This table collects calculated minimum optical phonon frequency and mean nearest-neighbour distance for 7 crystals of two elements. The method throughout is rSCAN, and the program is VASP.

| crystal | min. optical phonon at Γ (cm⁻¹) | mean nearest-neighbour distance (Å) |
|---|---|---|
| MgF2 (fluorite) | 269 | 2.12 |
| BaC2 (I4/mmm) | 163 | 1.84 |
| AlN (wurtzite) | 251 | 1.88 |
| Si3Ge (P3m1) | 94 | 2.37 |
| NbP (I4_1md) | 182 | 2.54 |
| WO3 (ReO3 type) | -270 | 1.90 |
| SiGe3 (P3m1) | 67 | 2.42 |

The mean nearest-neighbour distance ranges from 1.84 Å for BaC2 to 2.54 Å for NbP. For these crystals the mean nearest-neighbour distance and the minimum optical phonon frequency appear unrelated, at least in any way that is clear from the table. AlN and WO3 have nearly the same mean nearest-neighbour distance (1.88 Å and 1.90 Å), but clearly different minimum optical phonon frequencies: 251 cm⁻¹ and -270 cm⁻¹. When checking the phonon frequencies below, look first for negative entries. Each of them marks an imaginary frequency, which means the structure is not stable in the form listed.